### Maximum gap near the Fermi level and defect formation energy of point defects in crystals that contain silicon

For 8 point defects in crystals that contain silicon, the maximum gap near the Fermi level and defect formation energy are given in the following table. The values were obtained from calculations with PBE in CP2K 2026.2.

```
crystal    crystal structure                                                                      defect  max. gap near the Fermi level (eV)  defect formation energy (eV)
SiO2                      C2                                   O vacancy (site 3 of 5), cell of 23 atoms                               4.737                         5.623
Si3Ge3N8                  Pm                                  Ge vacancy (site 2 of 3), cell of 27 atoms                               2.233                         8.367
Si3GeO8                 P2/m                                   O vacancy (site 4 of 4), cell of 47 atoms                               2.533                         6.248
Si5SnC6                 P31m                                   C vacancy (site 2 of 3), cell of 35 atoms                               1.027                         3.531
Si3Ge2                   R3m                          Si-on-Ge antisite (next to 4 Ge), cell of 40 atoms                               0.592                         0.059
TiSiO4                  Cmmm  Si-on-Ti antisite, −2% biaxial strain in the (001) plane, cell of 24 atoms                               1.234                         1.440
SnSiO4                  P2_1                                         Sn-on-Si antisite, cell of 24 atoms                               2.374                         4.830
Si3Ge2O10               Imm2                                                Ge vacancy, cell of 29 atoms                               3.105                         9.360
```

The maximum gap near the Fermi level ranges from 0.592 eV for the Si-on-Ge antisite in Si3Ge2 to 4.737 eV for the O vacancy in SiO2. When the crystals are compared in pairs, the one with the higher defect formation energy usually also has the larger maximum gap near the Fermi level. Not all crystals follow the trend, as the Ge vacancy in Si3Ge3N8 and the O vacancy in SiO2 show. The defect formation energy is higher for the Ge vacancy in Si3Ge3N8 (8.367 eV versus 5.623 eV), but the maximum gap near the Fermi level of the Ge vacancy in Si3Ge3N8, 2.233 eV, is smaller than that of the O vacancy in SiO2, 4.737 eV. If only the 5 crystals that contain oxygen are considered, a mean maximum gap near the Fermi level of 2.797 eV is obtained, compared with 1.284 eV for the remaining crystals. The defects are neutral, and their energies are given for atoms exchanged with the pure elements.